### The mean nearest-neighbour distance and lattice parameter c of crystals of space group Pm that contain phosphorus as calculated

The table below lists the mean nearest-neighbour distance and lattice parameter c of 12 crystals of space group Pm that contain phosphorus, as I calculated them with LDA in GPAW.

| crystal | mean nearest-neighbour distance (Å) | c (Å) |
|---|---|---|
| Ga2Sb2As3P | 2.444 | 9.87 |
| In4SbAs2P | 2.589 | 8.60 |
| GaIn3SbAs2P | 2.510 | 8.47 |
| Ga2In2As3P | 2.446 | 8.19 |
| Al4SbAs2P | 2.428 | 8.07 |
| Al3InAs3P | 2.424 | 6.94 |
| Al3SbAs3P | 2.439 | 6.89 |
| Al3GaAs3P | 2.398 | 6.82 |
| Al3GaAs2P2 | 2.375 | 6.76 |
| Al3InP4 | 2.367 | 6.75 |
| AlGa3As2P2 | 2.373 | 6.75 |
| Al2Ga2AsP3 | 2.361 | 6.69 |

The lattice parameter c tends to grow with the mean nearest-neighbour distance, with some exceptions. The tendency does not hold for GaIn3SbAs2P and Ga2Sb2As3P. The mean nearest-neighbour distance of GaIn3SbAs2P is larger (2.510 Å against 2.444 Å), but its lattice parameter c (8.47 Å) is smaller than that of Ga2Sb2As3P (9.87 Å). Averaged over the 8 crystals that contain aluminium, the lattice parameter c is 6.96 Å. For the rest it is 8.78 Å. I would point to Ga2Sb2As3P and Al3SbAs3P, whose mean nearest-neighbour distance is 2.444 Å and 2.439 Å, nearly the same, while the lattice parameter c is 9.87 Å for Ga2Sb2As3P and 6.89 Å for Al3SbAs3P. The lattice parameter c ranges from 6.69 Å for Al2Ga2AsP3 to 9.87 Å for Ga2Sb2As3P.